# Defect formation energy, maximum shift of a host atom and outward shift of the neighbours across point defects in crystals that contain antimony

The numbers below are calculated, not measured. They give defect formation energy, maximum shift of a host atom and outward shift of the neighbours for 9 point defects in crystals that contain antimony, from rev-vdW-DF2 runs in VASP.

| crystal | crystal structure | defect | defect formation energy (eV) | max. shift of a host atom (Å) | mean outward shift of neighbours (Å) |
|---|---|---|---|---|---|
| GeSb2Se4 | – | Se-on-Ge antisite, sheet, cell of 28 atoms | 1.1 | 0.30 | 0.290 |
| GeSb2S4 | R3m | S vacancy (site 4 of 4), cell of 27 atoms | 1.7 | 0.14 | -0.112 |
| BiSb5Te9 | P3m1 | Te vacancy (site 1 of 9), cell of 44 atoms | 1.5 | 0.14 | -0.133 |
| BiSb3Te3Se3 | R3m | Se vacancy (next to 3 Sb), cell of 29 atoms | 1.7 | 0.11 | -0.086 |
| Ge2Sb2Te5 | P-3m1 | Sb-on-Te antisite (next to 6 Ge), cell of 36 atoms | 0.7 | 0.08 | -0.083 |
| AlBiSb2Te5 | P3m1 | Te-on-Bi antisite, cell of 36 atoms | 0.5 | 0.25 | 0.058 |
| Ge2SbAsTe5 | P3m1 | Sb-on-As antisite, cell of 36 atoms | -0.3 | 0.13 | 0.107 |
| SnBiSbTe4 | R3m | Sn-on-Bi antisite, cell of 28 atoms | 0.0 | 0.12 | -0.005 |
| ScGe2SbTe5 | P3m1 | Ge-on-Te antisite (next to 6 Ge), cell of 36 atoms | 1.6 | 0.28 | -0.241 |

For outward shift of the neighbours, the Se-on-Ge antisite in GeSb2Se4 is at the top with 0.290 Å. The Ge-on-Te antisite in ScGe2SbTe5 is at the bottom with -0.241 Å. Defect formation energy and outward shift of the neighbours tend to go opposite ways. Where the defect formation energy is higher, the outward shift of the neighbours is usually smaller. The trend breaks for the Se-on-Ge antisite in GeSb2Se4 and the Sn-on-Bi antisite in SnBiSbTe4. Their defect formation energies are 1.1 eV and 0.0 eV, their outward shifts of the neighbours 0.290 Å and -0.005 Å. So the Se-on-Ge antisite in GeSb2Se4 has the higher defect formation energy but a larger outward shift of the neighbours.

For the defects: they are neutral, and atoms go to or come from the pure elements.